**Effective electron mass, elastic constant C11, elastic constant C12 and Poisson's ratio of crystals of four elements**

For each of 10 crystals of four elements, the table shows the effective electron mass, elastic constant C11, elastic constant C12 and Poisson's ratio. These figures were computed with PBE, using GPAW 26.7.0.

| crystal | electron mass (mₑ) | C11 (GPa) | C12 (GPa) | Poisson's ratio |
|---|---|---|---|---|
| Zn2CdHgS4 (P3m1) | 0.11 | 85.2 | 44 | 0.334 |
| NaCaIn3P4 (P-43m) | 0.07 | 73.5 | 35 | 0.326 |
| K2Ca2AsP (P4mm) | 0.26 | 48.0 | 4 | 0.298 |
| Zn3TeSeS (P3m1) | 0.10 | 95.6 | 36 | 0.291 |
| K2Ca2SbAs (P4mm) | 0.23 | 41.4 | 4 | 0.285 |
| KNaGeF6 (F-43m) | 0.68 | 61.7 | 18 | 0.282 |
| CsRb3I2Br2 (I4/mmm) | 0.38 | 22.6 | 3 | 0.281 |
| BaSrZr2O6 (P4/mmm) | 0.51 | 301.4 | 78 | 0.249 |
| NaLiSiH6 (F-43m) | 0.48 | 59.2 | 18 | 0.222 |
| K2NbSbO6 (Fm-3m) | 0.34 | 351.7 | 66 | 0.214 |

The Poisson's ratio ranges from 0.214 for K2NbSbO6 to 0.334 for Zn2CdHgS4. Where the Poisson's ratio is higher, the effective electron mass is mostly smaller. Compare KNaGeF6 with K2NbSbO6. With 0.282 against 0.214, KNaGeF6 has the higher Poisson's ratio. Its effective electron mass, however, is larger, at 0.68 mₑ against 0.34 mₑ. Crystals that contain calcium, 3 in all, average 0.303 in Poisson's ratio, against 0.268 for the rest.

Whether all of these crystals can be made is not answered by such calculations. Some exist only on paper.